The following table gives calculated maximum zone-centre phonon frequency without LO shift, lattice parameter c, density and volume per atom for 6 crystals of space group Amm2 that contain sulfur. The calculations used PBE and were carried out with the unnamed code.

```
crystal    max. phonon at Γ, no LO shift (cm⁻¹)    c (Å)  density (g/cm³)  volume per atom (Å³)
CsK5S6                                    456.1   8.6375             2.18                33.125
RbK5S6                                    459.8   8.6089             2.03                32.199
CdHg3SeS3                                 260.4  12.0827             6.69                27.578
KLiAu2S2                                  321.9   8.4436             5.25                26.591
Mg3CdSeS3                                 322.4  11.6155             3.03                24.698
CdCu3SeS3                                 291.0  10.9682             4.91                20.214
```

Values of the maximum zone-centre phonon frequency without LO shift lie between 260.4 cm⁻¹, for CdHg3SeS3, and 459.8 cm⁻¹, for RbK5S6. In general, a higher density is accompanied by a lower maximum zone-centre phonon frequency without LO shift, with some exceptions. KLiAu2S2 and CdCu3SeS3 run against the tendency: with a density of 5.25 g/cm³ against 4.91 g/cm³, KLiAu2S2 has the higher density, whereas its maximum zone-centre phonon frequency without LO shift, 321.9 cm⁻¹ against 291.0 cm⁻¹, is higher. The mean maximum zone-centre phonon frequency without LO shift is 412.6 cm⁻¹ for the 3 crystals that contain potassium and 291.3 cm⁻¹ for the rest of the table.

Not every crystal listed here has necessarily been made, and calculations of this kind cannot establish whether it can be. Some are known only on paper.